# Table of distance to the site's neighbours and change in volume per atom for point defects in crystals that contain germanium

Calculations with PET-OMat-S in UPET 0.3.1 give the distance to the site's neighbours and change in volume per atom of the 10 point defects in crystals that contain germanium shown in the table.

```
crystal   crystal structure                      defect  mean distance to neighbours (Å)  change in volume (%)
Si4GeC3               P-43m                     6.25% P                             1.98                 -0.44
SiGe5C2                 R3m   B-doped, cell of 32 atoms                             2.06                 -3.41
MgTiGeO5               Amm2  Ag-doped, cell of 48 atoms                             2.33                  1.92
SiGe                  I-4m2   P-doped, cell of 30 atoms                             2.40                 -0.30
Si11Ge3                 R3m  Ga-doped, cell of 42 atoms                             2.41                  0.56
Si7Ge                    Cm                    2.38% Al                             2.44                  0.71
Si7Ge3                 Imm2                    7.14% As                             2.49                  0.94
TaSi3Ge4              P-43m                    16.7% Al                             2.52                  0.85
Si3Ge7                  R3m  Bi-doped, cell of 30 atoms                             2.74                  3.33
Ge5Sn3                   Pm                    16.7% Sb                             2.77                  1.25
```

Reading down the change in volume per atom column, the largest value is that of Bi-doped Si3Ge7, 3.33 %, and the smallest value is that of B-doped SiGe5C2, -3.41 %. In general, the larger the change in volume per atom, the larger the distance to the site's neighbours, although the trend is not strict. The trend does not hold for every pair. Ag-doped MgTiGeO5 has the larger change in volume per atom (1.92 % against 0.71 %), yet its distance to the site's neighbours is smaller than that of Si7Ge with 2.38% Al (2.33 Å against 2.44 Å).